# Calculated density, formation energy and effective electron mass for crystals that contain tin

The density, formation energy and effective electron mass of 9 crystals that contain tin are given in the table. All of them were obtained from calculations with LDA in GPAW. LDA usually gives volumes slightly smaller than measured ones, and so densities slightly too high.

| crystal | structure | density (g/cm³) | formation energy (eV/atom) | electron mass (mₑ) |
|---|---|---|---|---|
| HfSiSnO6 | P2 | 3.973 | -2.642 | 0.7 |
| Mg2SiSnAs4 | I-4 | 4.162 | -0.290 | 0.1 |
| Cs4GeSnPb2I12 | Pm | 5.533 | -1.290 | 0.5 |
| PtSnS4 | P3m1 | 6.175 | -0.519 | 0.5 |
| MgZnSn2O6 | R3 | 6.421 | -2.152 | 0.3 |
| SiSn3C4 | P-43m | 6.431 | 0.564 | 0.5 |
| BaCaSn2O6 | P4/mmm | 6.511 | -2.516 | 0.2 |
| Zn2GeSnO6 | R3 | 6.778 | -1.875 | 0.2 |
| HfPdSn | half-Heusler | 11.120 | -0.798 | 0.5 |

HfPdSn has the highest density in the table, at 11.120 g/cm³. The lowest density belongs to HfSiSnO6, at 3.973 g/cm³. The density does not follow the effective electron mass in any obvious way in this set. The 3 crystals that contain silicon have a mean density of 4.855 g/cm³, the others one of 7.090 g/cm³.